Maximum zone-centre phonon frequency without LO shift, formation energy and minimum optical phonon frequency of crystals that contain oxygen

Here are 14 crystals that contain oxygen with their maximum zone-centre phonon frequency without LO shift, formation energy and minimum optical phonon frequency. The values were calculated with SevenNet-l3i5, using SevenNet. Unlike the other columns, the mean atomic mass is simply worked out from the formula and is not a computed result.

\begin{tabular}{lrrrr}
\hline
crystal & max. phonon at Γ, no LO shift (cm⁻¹) & formation energy (eV/atom) & mean atomic mass (u) & min. optical phonon at Γ (cm⁻¹) \\
\hline
Cu3Si4O12 (Im-3) & 780 & -1.7054 & 26 & 196 \\
TaBO4 (I4\_1/amd) & 952 & -2.6781 & 43 & 154 \\
HfGeO4 (Pc) & 757 & -2.5442 & 53 & 112 \\
TiO2 (I4\_1/amd) & 559 & -3.0486 & 27 & 103 \\
Zr3HfO8 (C2/m) & 752 & -3.3522 & 48 & 93 \\
La2YScO6 (Pm) & 575 & -3.4306 & 51 & 82 \\
Cd2SiO4 (Pbam) & 732 & -1.6256 & 45 & 78 \\
Ba2ZrPbO6 (I4/m) & 705 & -2.4771 & 67 & 12 \\
Cd3SiO (Pm-3m) & 366 & -0.0045 & 76 & -80 \\
Sr2RuS2O2 (Imm2) & 686 & -1.5086 & 53 & -120 \\
Li7InO4 (Pmmm) & 902 & -1.4256 & 19 & -122 \\
LaMg2PO2 (I4/mmm) & 390 & -2.0704 & 42 & -132 \\
BaZr2GeO6 (Pmm2) & 680 & -2.7474 & 49 & -186 \\
La2ScGaO6 (Fm-3m) & 785 & -2.9946 & 49 & -235 \\
\hline
\end{tabular}

The minimum optical phonon frequency ranges from −235 cm⁻¹ for La2ScGaO6 up to 196 cm⁻¹ for Cu3Si4O12. The maximum zone-centre phonon frequency without LO shift does not follow the minimum optical phonon frequency in any obvious way in this set.

In the phonon table, a negative frequency is how an imaginary frequency is listed. An imaginary frequency means that the structure is not stable in this form.